The table below lists the volume per atom and density of 10 crystals with the cubic Laves structure, calculated with PBE in the unnamed plane-wave code. The column for the mean atomic mass requires no calculation, as it is given by the formula of each crystal.

```
crystal,volume per atom (Å³),mean atomic mass (u),density (g/cm³)
Cr2Ni,11.76,54,7.66
As2F,17.55,56,5.32
SiGe2,19.32,58,4.97
Sr2Sc,42.49,73,2.87
Cs2Na,86.83,96,1.84
Co2Re,11.65,101,14.44
Rb2Ir,32.40,121,6.20
Ta2Br,21.45,147,11.40
Hf2Ru,19.48,153,13.02
Pt2Rh,16.43,164,16.61
```

We can see a general tendency here: where the volume per atom is larger, the density is mostly lower. Looking closely, Ta2Br and As2F do not fit the pattern. The volume per atom is 21.45 Å³ for Ta2Br and 17.55 Å³ for As2F, while the density is 11.40 g/cm³ for Ta2Br and 5.32 g/cm³ for As2F, so the density of Ta2Br is higher. Density is the mean atomic mass over the volume per atom, so the larger volume per atom of Ta2Br is outweighed by the mass of its atoms. They average 147 u, against 56 u for As2F, and this is why Ta2Br is the denser crystal. Compare Cr2Ni with Co2Re: their volume per atom is almost the same, 11.76 Å³ against 11.65 Å³, while their density stands well apart, 7.66 g/cm³ against 14.44 g/cm³. The volume per atom ranges from 11.65 Å³ for Co2Re up to 86.83 Å³ for Cs2Na.